## A look at crystals that contain magnesium through their density, longitudinal speed of sound and shear modulus

Using UPET 0.3.1 and the PET-OMat-S method, we computed the density, longitudinal speed of sound and shear modulus for 12 crystals that contain magnesium, and the table gathers them in one place. Only the mean atomic mass does not come from the calculations, since it is determined by the formula.

```
crystal             density (g/cm³)  mean atomic mass (u)  longitudinal speed of sound (km/s)  shear modulus (GPa)
MgMn6InC2 (Fm-3m)             6.849                 49.28                                5.40                64.55
CaMgHN (C2)                   2.466                 19.85                                7.44                50.75
MgVAsP (P-3m1)                4.422                 45.29                                5.61                38.23
MgSc2V2Cd (Cmmm)              4.598                 54.75                                4.79                37.24
MgAl3Si8 (R-3m)               2.518                 27.49                                6.51                29.13
Mg3ZnBe2Cd2S8 (P2)            3.161                 39.85                                5.58                26.34
MgZn2CdS4 (P3m1)              3.672                 49.46                                4.95                22.82
Li2Y2MgSn (P-6m2)             3.804                 55.78                                4.27                22.17
MgZnSe2 (Pca2_1)              4.068                 61.91                                4.33                20.17
MgZnCd2Se4 (P1)               4.756                 78.80                                3.85                18.15
MgZnCd2Te3Se (Pm)             4.984                 97.03                                3.43                15.33
LaPr3Mg8 (P-4m2)              3.779                 63.01                                3.82                14.56
```

Crystals with a higher mean atomic mass tend to have a lower longitudinal speed of sound. The tendency does not hold everywhere. Compared with Mg3ZnBe2Cd2S8, MgVAsP has a higher mean atomic mass (45.29 u against 39.85 u) but a higher longitudinal speed of sound (5.61 km/s against 5.58 km/s). The 3 crystals that contain selenium have a mean longitudinal speed of sound of 3.87 km/s, while the rest average 5.37 km/s.